Each row gives the work function, density of states near the Fermi level and net spin moment per atom of one of 12 films that contain germanium, as calculated with PBEsol in VASP. Before these calculations, each structure was relaxed with PBE.

```
crystal             crystal structure                     film  work function (eV)  DOS within 0.2 eV of the Fermi level (states/eV per atom)  net moment per atom (μB)
Ni6PtGe(111)                        –   8 Å, Ge at the surface                 5.0                                                      1.585                     0.350
MnGaGe(001)                    P4/nmm                   17.6 Å                 4.8                                                      0.544                     0.751
FeCo2Ge(110)                  Heusler                    8.1 Å                 4.8                                                      0.571                     1.302
MnNi2Ge2(001)                    Cmcm                    9.9 Å                 4.8                                                      0.609                     0.653
Fe3Ge(111)                 Cu3Au type                   10.5 Å                 4.7                                                      0.643                     1.671
MnNi2Ge(110)                  Heusler                    8.2 Å                 4.6                                                      0.669                     1.085
Mn2SiGe(001)                     P2_1                   13.8 Å                 4.3                                                      0.756                     0.731
Ti3ZnAg2Ge3(10-10)                  –  12 Å, Zn at the surface                 4.1                                                      0.703                     0.083
TiVGe4(110)                      F222                    8.6 Å                 4.1                                                      0.633                     0.166
TiAgGe(10-10)                       –  12 Å, Ag at the surface                 3.9                                                      0.834                     0.118
Ti3Ag2PdGe3(10-10)                  –  12 Å, Pd at the surface                 3.8                                                      0.801                     0.129
Ti3TlAg2Ge3(10-10)                  –  12 Å, Tl at the surface                 3.6                                                      0.912                     0.000
```

Net spin moment per atom ranges from 0.000 μB for Ti3TlAg2Ge3(10-10) to 1.671 μB for Fe3Ge(111). Where the net spin moment per atom is larger, the work function is mostly larger too. The tendency fails for Fe3Ge(111) and Ni6PtGe(111). Although Fe3Ge(111) has the larger net spin moment per atom (1.671 μB against 0.350 μB), its work function is smaller (4.7 eV against 5.0 eV). Mean net spin moment per atom: 0.099 μB for the 5 crystals that contain titanium, 0.935 μB for the rest.